Below are 13 crystals of space group Fm-3m. Their density of states near the Fermi level and maximum atomic spin moment come from calculations with PBEsol, run in GPAW 26.7.0.

```
crystal    DOS within 0.2 eV of the Fermi level (states/eV per atom)  max. spin moment of an atom (μB)
Ti3Ta                                                           2.12                              0.00
Ti3Mo                                                           2.09                              0.00
La2TiCoS6                                                       0.28                              0.52
Na2CoF6                                                         0.75                              0.79
SrCaRu2O6                                                       0.50                              1.12
Rb2MoCl6                                                        0.60                              1.56
NbFe3                                                           0.51                              2.51
FeNi6Pt                                                         1.12                              2.93
Ba2MnMoO6                                                       0.34                              3.53
Ba2FeWO6                                                        0.22                              3.61
Cs2MnAgF6                                                       0.24                              3.65
Rb2MnAgF6                                                       0.21                              3.68
K2MnAgF6                                                        0.20                              3.69
```

Most crystals with a larger maximum atomic spin moment have a lower density of states near the Fermi level. This is a tendency, not a strict rule. FeNi6Pt and La2TiCoS6 go against this tendency. FeNi6Pt has the larger maximum atomic spin moment of the two (2.93 μB and 0.52 μB), but its density of states near the Fermi level of 1.12 states/eV per atom is higher than that of La2TiCoS6, which is 0.28 states/eV per atom. Calculations of this kind do not show whether all of these crystals can be made. Some of them exist only on paper.